**Computed values for crystals of space group I4/mmm that contain silver: mean nearest-neighbour distance and density**

Calculations with SevenNet-l3i5 in SevenNet give the mean nearest-neighbour distance and density of the 14 crystals of space group I4/mmm that contain silver listed in the table below. The mean atomic mass needs no calculation of this kind, since the formula determines it.

| crystal | mean atomic mass (u) | mean nearest-neighbour distance (Å) | density (g/cm³) |
|---|---|---|---|
| NaAgO | 49 | 2.185 | 4.51 |
| Ag2Sb2TeSe3 | 103 | 2.890 | 6.80 |
| CaAg2Ge2 | 80 | 2.701 | 6.35 |
| Co4Cu3Ag | 67 | 2.548 | 9.01 |
| Ag2Sb2Te3Se | 115 | 2.999 | 6.92 |
| AgTe2Se | 111 | 2.928 | 6.91 |
| Ag2Pt | 137 | 2.861 | 13.24 |
| Sr2AgO4 | 50 | 2.152 | 5.43 |
| Hf2Ag | 155 | 3.024 | 12.37 |
| Al3Ag | 47 | 2.874 | 4.59 |
| In4Ag | 113 | 3.133 | 7.45 |
| Ag | 108 | 2.882 | 9.83 |
| ScAg2 | 87 | 2.934 | 7.54 |
| Co2NiAg | 71 | 2.598 | 9.32 |

Crystals with a larger mean nearest-neighbour distance tend to have a higher mean atomic mass as well, though the rule is not without exceptions. ScAg2 is an exception: its mean nearest-neighbour distance is larger than that of Ag2Pt (2.934 Å against 2.861 Å), yet its mean atomic mass is lower, 87 u against 137 u.